The table below lists the formation energy and volume per atom of 11 crystals that contain copper, and every value in it was calculated with PET-MAD-S 1.6 in UPET 0.3.1.

\begin{tabular}{lrrr}
\hline
crystal & structure & formation energy (eV/atom) & volume per atom (Å³) \\
\hline
Al3Cu3N2F6 & P-4m2 & -1.88 & 10.30 \\
Cu5Pd & C2/m & -0.04 & 12.17 \\
AlCu2Ag & Imm2 & -0.07 & 13.58 \\
Al2CuPt & P2\_1 & -0.70 & 13.90 \\
InCu2Ag & F-43m & 0.08 & 15.41 \\
GaCu2BS4 & I-4 & -0.60 & 16.26 \\
AlCuSeS & I2\_12\_12\_1 & -0.87 & 19.89 \\
ZnCu2SnSe2S2 & Fmm2 & -0.53 & 21.46 \\
In5CuS8 & F-43m & -0.76 & 22.01 \\
CdCu2SnSe2S2 & Pc & -0.50 & 22.82 \\
InCuSe2 & R3m & -0.51 & 24.45 \\
\hline
\end{tabular}

If we sort the table by formation energy, InCu2Ag comes out on top with 0.08 eV/atom, and Al3Cu3N2F6 sits at the bottom with −1.88 eV/atom. For these crystals, the formation energy varies without any clear link to the volume per atom.